Lattice parameter c and phonon-limited resistivity at 300 K of crystals of space group P4/mmm that contain germanium, calculated values

Using r2SCAN in the unnamed plane-wave code, we calculated the lattice parameter c and phonon-limited resistivity at 300 K of 6 crystals of space group P4/mmm that contain germanium, which the table below summarizes.

\begin{tabular}{lrr}
\hline
crystal & c (Å) & resistivity from phonons at 300 K (μΩ cm) \\
\hline
HfNbGe2 & 5.3213 & 58.00 \\
TiVGe2 & 5.0725 & 91.22 \\
ZrHfSiGe & 5.4054 & 33.15 \\
HfRu2Ge & 6.0856 & 31.16 \\
TiRu2Ge & 5.9451 & 26.66 \\
ZrTaGe2 & 5.3211 & 50.28 \\
\hline
\end{tabular}

The phonon-limited resistivity at 300 K spans from 26.66 μΩ cm for TiRu2Ge to 91.22 μΩ cm for TiVGe2. The lattice parameter c mostly decreases as the phonon-limited resistivity at 300 K increases. HfNbGe2 departs from this trend. Its phonon-limited resistivity at 300 K is higher than that of ZrTaGe2 (58.00 μΩ cm against 50.28 μΩ cm), yet its lattice parameter c is larger (5.3213 Å against 5.3211 Å).